## Computed change in volume per atom and distance to the site's neighbours of point defects in crystals that contain aluminium

The table lists the change in volume per atom and distance to the site's neighbours of 8 point defects in crystals that contain aluminium, calculated with PET-OMAD-S in UPET.

| crystal | crystal structure | defect | change in volume (%) | mean distance to neighbours (Å) |
|---|---|---|---|---|
| Y2ScAlN4 | R3m | 8.33% Ti | -1.90 | 2.18 |
| ZrHf3Al2N2 | P3m1 | 25% Ga | -0.43 | 3.03 |
| Al3Ni | Pmmm | Zn-doped, cell of 32 atoms | -0.37 | 2.71 |
| Al4AsP3 | Amm2 | Sn-doped, cell of 32 atoms | 1.19 | 2.53 |
| Ti3NbAl2C2 | P3m1 | Cl-doped, cell of 32 atoms | 1.75 | 2.27 |
| Al3BAs2P2 | P3m1 | Pb-doped, cell of 32 atoms | 4.91 | 2.58 |
| Ti3AlC2 | P6_3/mmc | 25% P | 6.19 | 2.40 |
| Al | fcc | 6.25% Pb | 6.57 | 3.00 |

The distance to the site's neighbours and the change in volume per atom show no clear relation in this set. The distance to the site's neighbours of ZrHf3Al2N2 with 25% Ga (3.03 Å) is close to that of Al with 6.25% Pb (3.00 Å), whereas their change in volume per atom differs clearly, -0.43 % compared with 6.57 %. The largest distance to the site's neighbours in the set belongs to ZrHf3Al2N2 with 25% Ga, at 3.03 Å, while Y2ScAlN4 with 8.33% Ti has the smallest distance to the site's neighbours, at 2.18 Å.